### Crystals with the fcc structure: density and lattice parameter a

Below are the density and lattice parameter a of 15 crystals with the fcc structure, each calculated with PW91 using GPAW.

```
crystal  density (g/cm³)  a (Å)
Ag                 10.06  4.145
Co                  8.92  3.527
Ta                 15.97  4.222
Mo                  9.94  4.002
Ru                 12.13  3.811
Au                 17.95  4.177
Ti                  4.61  4.102
Fe                  8.71  3.492
Cd                  8.27  4.486
Pt                 20.65  3.974
Ni                  8.95  3.519
Nb                  8.27  4.210
Pd                 11.50  3.946
Rh                 12.05  3.842
Ir                 22.02  3.870
```

The highest density in the table belongs to Ir, at 22.02 g/cm³, and the lowest to Ti, at 4.61 g/cm³. I find no clear link between the density and the lattice parameter a for these crystals.